Crystals of space group Cmmm: maximum zone-centre phonon frequency without LO shift, formation energy and minimum direct gap

In the following table, 7 crystals of space group Cmmm are compared by their maximum zone-centre phonon frequency without LO shift, formation energy and minimum direct gap. These values come from calculations with WC in SIESTA 5.4.2.

```
crystal,"max. phonon at Γ, no LO shift (cm⁻¹)",formation energy (eV/atom),minimum direct gap (eV)
YTaO4,806.1,-3.3613,2.6
HfGeO4,793.9,-2.5567,1.3
LuTaO4,811.6,-3.3478,2.6
Na2YTe2F,326.8,-1.7067,1.2
HfSnO4,756.8,-2.6130,1.9
LiAg2Br3,214.7,-0.8474,2.8
ScTaO4,817.6,-3.3936,2.5
```

The maximum zone-centre phonon frequency without LO shift ranges from 214.7 cm⁻¹ for LiAg2Br3 up to 817.6 cm⁻¹ for ScTaO4. On the whole, the formation energy tends to be lower where the maximum zone-centre phonon frequency without LO shift is higher. HfGeO4 departs from this tendency: its maximum zone-centre phonon frequency without LO shift is higher than that of HfSnO4 (793.9 cm⁻¹ against 756.8 cm⁻¹), yet its formation energy is higher (-2.5567 eV/atom against -2.6130 eV/atom). Taking only the 3 crystals that contain tantalum, the mean maximum zone-centre phonon frequency without LO shift comes out as 811.8 cm⁻¹, compared with 523.0 cm⁻¹ for the remaining ones.